Computed values of lattice parameters a for crystals of space group P-6 that contain germanium

The table below lists the lattice parameters a of 7 crystals of space group P-6 that contain germanium, calculated with LDA in SIESTA 5.4.2. Unlike the other columns, the mean atomic mass is not obtained from the calculations but from the composition.

```
crystal      a (Å)  mean atomic mass (u)
Ni3Mo3SiGe2  5.934                    71
Co3Mo3SiGe2  5.962                    71
Ti3Co3Si2Ge  5.985                    50
Ti3Co3SiGe2  5.986                    55
Ru6SiGe2     6.119                    87
Ru3Mo3SiGe2  6.178                    85
Ir3Mo3SiGe2  6.217                   115
```

In most cases, a crystal with a higher mean atomic mass also has a larger lattice parameter a. Ni3Mo3SiGe2 and Ti3Co3Si2Ge run against this tendency. Ni3Mo3SiGe2 has the higher mean atomic mass of the two (71 u against 50 u), yet its lattice parameter a is smaller (5.934 Å against 5.985 Å). The lattice parameter a ranges from 5.934 Å for Ni3Mo3SiGe2 to 6.217 Å for Ir3Mo3SiGe2.